**Mean nearest-neighbour distance and Fermi velocity for a set of crystals that contain arsenic**

The values in the table come from PBE+rVV10L calculations in VASP and give the mean nearest-neighbour distance and Fermi velocity of 6 crystals that contain arsenic. The column for mean atomic mass comes from the formula alone and not from the calculations.

```
crystal,structure,mean nearest-neighbour distance (Å),mean atomic mass (u),mean Fermi velocity (×10⁵ m/s)
NiAgAsCl,R3m,2.42,69.23,2.58
ZnGeAs2,R3m,2.45,71.96,4.58
WAs2,I4/mmm,2.67,111.23,5.26
LiPd2As,Heusler,2.65,73.68,5.27
InAs,rock salt,2.86,94.87,8.07
SnAs,rock salt,2.89,96.82,14.47
```

Where the mean nearest-neighbour distance is larger, the Fermi velocity is mostly higher too. An exception is WAs2: its mean nearest-neighbour distance of 2.67 Å is larger than that of LiPd2As (2.65 Å), while its Fermi velocity of 5.26 ×10⁵ m/s is lower than that of LiPd2As (5.27 ×10⁵ m/s).